The following ionisation energy and band gap of 10 films that contain indium come from calculations I ran in GPAW 26.7.0 with PBEsol+D3(BJ). Before these calculations, I relaxed all structures with PBEsol.

\begin{tabular}{lrrrr}
\hline
crystal & crystal structure & film & ionisation energy (eV) & band gap (eV) \\
\hline
GaIn2Sb3(100) & I-4m2 & 9.0 Å & 4.5 & 0.5 \\
In2TeC(11-20) & R3m & 7.9 Å & 4.8 & 0.7 \\
In2SbP(11-20) & R3m & 6.6 Å & 4.8 & 0.3 \\
InAs(110) & zinc blende & 4.3 Å & 5.0 & 1.6 \\
InCuSe2(110) & I-42d & 8.2 Å & 5.0 & 0.7 \\
In4AsP3(11-20) & – & 10 Å, As at the surface & 5.1 & 1.0 \\
In2PN(11-20) & P3m1 & 7.6 Å & 5.2 & 0.7 \\
GaInP2(11-20) & R3m & 4.0 Å & 5.5 & 1.8 \\
LiInSe2(110) & I-42d & 6.3 Å & 5.6 & 1.8 \\
In2O3(0001) & R-3c & 9.7 Å & 6.6 & 1.4 \\
\hline
\end{tabular}

Of all entries, In2O3(0001) shows the highest ionisation energy (6.6 eV) and GaIn2Sb3(100) the lowest (4.5 eV). I see a general tendency for ionisation energy and band gap to increase together. In2PN(11-20) and InAs(110) go against this: In2PN(11-20) has the higher ionisation energy of the two (5.2 eV against 5.0 eV), yet its band gap is smaller (0.7 eV against 1.6 eV).